**Screening of point defects in crystals that contain thallium: outward shift of the neighbours, maximum shift of a host atom and defect formation energy**

This table reports calculated outward shift of the neighbours, maximum shift of a host atom and defect formation energy for 12 point defects in crystals that contain thallium. All values come from PET-OMat-S calculations performed in UPET 0.3.1.

```
crystal     crystal structure                                             defect  mean outward shift of neighbours (Å)  max. shift of a host atom (Å)  defect formation energy (eV)
TlPd3                  I4/mmm         Pd vacancy (site 1 of 3), cell of 31 atoms                                 −0.03                            0.1                          0.87
Na6TlBi                  R-3m                       Bi vacancy, cell of 31 atoms                                  0.04                            0.2                          1.59
RbTl5BrCl5               Pmmm  Br-on-Cl antisite (site 1 of 3), cell of 24 atoms                                  0.07                            0.1                          0.36
Tl3AsSe3                  R3m                Se-on-As antisite, cell of 28 atoms                                  0.08                            0.1                          0.97
AlTlNi6N2              P4/mmm                       Al vacancy, cell of 39 atoms                                  0.09                            0.1                          1.75
TlBr                rock salt                       Tl vacancy, cell of 31 atoms                                  0.10                            0.1                         −0.42
Tl2Pt                  I4/mcm                Tl-on-Pt antisite, cell of 24 atoms                                  0.13                            0.2                          0.85
TlI                 rock salt                       Tl vacancy, cell of 31 atoms                                  0.15                            0.2                         −0.19
NbTl3Se2S2               Fmm2                        S vacancy, cell of 31 atoms                                  0.16                            0.3                          3.25
Tl5Te3                 I4/mcm  Tl-on-Te antisite (8-fold site), cell of 32 atoms                                  0.21                            0.4                         −0.08
TlPbI3                   Cmcm          I vacancy (site 2 of 2), cell of 29 atoms                                  0.36                            0.4                          1.83
TlNi2S2                I4/mmm                Tl-on-Ni antisite, cell of 25 atoms                                  0.45                            0.5                          2.05
```

The data suggest a general tendency: where the maximum shift of a host atom is larger, the outward shift of the neighbours is usually larger too. One departure from the trend concerns the Bi vacancy in Na6TlBi and the Tl vacancy in TlBr. With 0.2 Å against 0.1 Å, the Bi vacancy in Na6TlBi has the larger maximum shift of a host atom, but its outward shift of the neighbours (0.04 Å) is smaller than that of the Tl vacancy in TlBr (0.10 Å). Among the crystals in the table, the Tl-on-Ni antisite in TlNi2S2 has the largest outward shift of the neighbours, at 0.45 Å, and the Pd vacancy in TlPd3 has the smallest outward shift of the neighbours, at −0.03 Å.

The defects are neutral, and their energies refer to atoms exchanged with the pure elements.